Below are the linear thermal expansion coefficient at 300 K and mean nearest-neighbour distance of 9 crystals of two elements, each calculated with PBEsol using VASP.

```
crystal,structure,linear thermal expansion at 300 K (×10⁻⁶/K),mean nearest-neighbour distance (Å)
Be5Pt,F-43m,10,2.2168
MoP,WC type,5,2.4390
MoP,Pnma,6,2.4485
Al3Co,P4/mmm,14,2.5225
NbNi3,I4/mmm,9,2.5384
GaPt,P2_13,12,2.5910
Pd3Rh,Cu3Au type,10,2.7220
BaPd,Cmcm,16,3.0195
LaHg2,P6/mmm,22,3.0574
```

As a rule, the mean nearest-neighbour distance is larger where the linear thermal expansion coefficient at 300 K is larger, with some exceptions. Compare Al3Co with Pd3Rh: Al3Co has the larger linear thermal expansion coefficient at 300 K (14 ×10⁻⁶/K versus 10 ×10⁻⁶/K), but a mean nearest-neighbour distance (2.5225 Å) that is smaller than that of Pd3Rh (2.7220 Å). I find the largest linear thermal expansion coefficient at 300 K for LaHg2 (22 ×10⁻⁶/K) and the smallest for MoP (WC type) (5 ×10⁻⁶/K).